Band gaps for a set of crystals of four elements

For 8 crystals of four elements I calculated the band gaps with r2SCAN, running the calculations in VASP. The table lists the results. I took the crystal structures as relaxed with PBE and did not relax them again. The mean atomic mass follows from the chemical formula alone, so it is not a computed result.

| crystal | structure | band gap (eV) | mean atomic mass (u) |
|---|---|---|---|
| TaMnAlCo | F-43m | 0.4 | 80.45 |
| LaAl2BiO6 | P4/mmm | 3.4 | 49.78 |
| Cr2W2P3N | P3m1 | 0.0 | 72.33 |
| Li2NbOF5 | P3_1 | 4.6 | 24.20 |
| TaNb2VO10 | Pm | 1.8 | 41.26 |
| HfTaNbN3 | Cm | 0.0 | 82.39 |
| AlGa4BiN6 | P3m1 | 0.0 | 49.91 |
| NiPt2RuSi4 | Pm | 0.0 | 82.78 |

The mean band gap comes to 3.3 eV over the 3 crystals that contain oxygen, and to 0.1 eV over all others. The band gap and the mean atomic mass tend to run against each other: where the band gap is larger, the mean atomic mass is mostly lower. Against this tendency, the mean atomic mass of TaMnAlCo (80.45 u) is higher than that of AlGa4BiN6 (49.91 u), although TaMnAlCo has a larger band gap (0.4 eV against 0.0 eV).